For 6 crystals of space group P3m1 that contain selenium, the lattice parameter a and effective electron mass were calculated with r2SCAN+SOC. The calculations were done in the unnamed code. The table shows the results.

\begin{tabular}{lrr}
\hline
crystal & a (Å) & electron mass (mₑ) \\
\hline
MgPb5Te3Se3 & 4.3097 & 0.48 \\
CdHgSnSe3 & 4.3383 & 0.16 \\
MgCd5Te3Se3 & 4.4680 & 0.12 \\
BeCdHgSe3 & 4.0835 & 0.08 \\
MgCdHgSe3 & 4.3073 & 0.08 \\
ZnCdHgSe3 & 4.2201 & 0.05 \\
\hline
\end{tabular}

The largest effective electron mass in the table belongs to MgPb5Te3Se3 (0.48 mₑ). The smallest effective electron mass belongs to ZnCdHgSe3 (0.05 mₑ). The lattice parameter a and the effective electron mass seem to rise together. There may be exceptions to this. Comparing MgCd5Te3Se3 and MgPb5Te3Se3 shows an exception. The lattice parameter a is larger for MgCd5Te3Se3 (4.4680 Å) than for MgPb5Te3Se3 (4.3097 Å). The effective electron mass, however, is smaller for MgCd5Te3Se3 (0.12 mₑ) than for MgPb5Te3Se3 (0.48 mₑ).